Crystals that contain germanium, calculated band gap and transverse speed of sound

The table lists band gap and transverse speed of sound for 8 crystals that contain germanium. All values were calculated with LDA in VASP.

| crystal | structure | band gap (eV) | transverse speed of sound (km/s) |
|---|---|---|---|
| WSiGe | Cmmm | 0.00 | 3.999 |
| HfSi4GeN8 | R3m | 1.46 | 5.459 |
| Si4GeSn5 | Imm2 | 0.28 | 2.827 |
| GeS | R3m | 0.20 | 3.030 |
| SiGeSe2S2 | C2 | 1.45 | 2.046 |
| Mg4SiGe | P4/mmm | 0.00 | 4.142 |
| SiGeSnN4 | P2_1/m | 1.88 | 3.469 |
| Si5GeSn2 | Pm | 0.00 | 3.171 |

The transverse speed of sound ranges from 2.046 km/s for SiGeSe2S2 to 5.459 km/s for HfSi4GeN8. For these crystals, the band gap and the transverse speed of sound appear unrelated. With 1.46 eV and 1.45 eV, the band gaps of HfSi4GeN8 and SiGeSe2S2 nearly match. Their transverse speeds of sound, 5.459 km/s and 2.046 km/s, do not.

These calculations do not tell us whether each crystal can be made. Some of them exist only on paper.